Using UPET with PET-MAD-S 1.6, the surface energy and mean nearest-neighbour distance were calculated for 13 films that contain nitrogen, and the results are gathered in the table.

```
crystal        crystal structure    film  surface energy (J/m²)  mean nearest-neighbour distance (Å)
Ca2N(11-20)                 R-3m   9.0 Å                   0.94                               2.2647
Zr2HfN3(100)                C2/m  13.7 Å                   1.39                               2.2222
In2PN(11-20)                P3m1   7.8 Å                   0.51                               2.2022
Zr2Hf3N5(100)               C2/m  18.6 Å                   2.60                               2.1980
YSc2N3(010)                 Immm   4.7 Å                   1.16                               2.1622
ZrMoN2(11-20)              P-6m2   8.9 Å                   1.73                               2.1121
Ti2NbN3(001)              I4/mmm  12.8 Å                   1.35                               2.0993
Nb2RuWN3(100)               Imm2  10.5 Å                   1.76                               2.0928
ScAlN2(11-20)               P3m1   6.7 Å                   1.62                               1.8857
MgGeN2(11-20)               P3m1   6.4 Å                   1.30                               1.8430
MgSiN2(100)               Pna2_1  13.3 Å                   2.05                               1.7864
Ge3N4(0001)               P6_3/m   4.7 Å                   2.32                               1.7786
B2PN(11-20)                  R3m   7.3 Å                   0.61                               1.6341
```

Of all entries, Zr2Hf3N5(100) shows the highest surface energy, 2.60 J/m², and In2PN(11-20) the lowest, 0.51 J/m². Knowing the mean nearest-neighbour distance of a crystal here tells us little about its surface energy. Of the crystals in the table, 3 contain zirconium. Their mean surface energy is 1.91 J/m², against 1.36 J/m² for the others.